**Crystals that contain selenium and their density and volume per atom**

The following table gives the density and volume per atom for 18 crystals that contain selenium. Every entry is the result of a PBE calculation performed with VASP.

| crystal | density (g/cm³) | volume per atom (Å³) |
|---|---|---|
| CdHgTeSe (P3m1) | 6.5 | 33.4 |
| RbBiSe2 (R-3m) | 5.7 | 33.1 |
| BiSb7Te3Se3 (Cm) | 6.3 | 31.6 |
| CdHgSeS (P222) | 6.2 | 28.4 |
| ZrHfSn2Se8 (C2/m) | 5.7 | 27.6 |
| Hg2TeSe (R-3m) | 9.4 | 26.7 |
| NaBiSeS (I4_1md) | 5.6 | 25.6 |
| Ge6Te3Se2S (C2/m) | 5.7 | 24.4 |
| Zn5Pb2SeS6 (R3m) | 5.0 | 24.2 |
| MgSnSeS (P4/mmm) | 4.5 | 23.4 |
| Cu2AuAsSe3S (Cm) | 6.1 | 22.7 |
| KCrSeS (R3m) | 3.8 | 22.2 |
| Na2Bi2SeO3 (Imm2) | 5.7 | 21.5 |
| Zn4Te2SeS (P4/mmm) | 6.1 | 21.3 |
| InSbSe2O2 (Cmmm) | 5.9 | 20.1 |
| Tl6SeO6 (R-3) | 9.2 | 19.4 |
| PdSe (rock salt) | 8.3 | 18.5 |
| NbSeO (Cmmm) | 6.2 | 16.8 |

The highest density in the table belongs to Hg2TeSe and the lowest to KCrSeS. The density gives little indication of the volume per atom here. The two do not appear to be related in any clear way.

I recall that the density of a crystal is the mean mass of its atoms divided by the volume each atom occupies. In units of u and Å³, the conversion to g/cm³ requires a factor of 1.6605. I have separated the 8 crystals that contain sulfur from the rest. Their mean density is 5.4 g/cm³, against 6.9 g/cm³ for the others.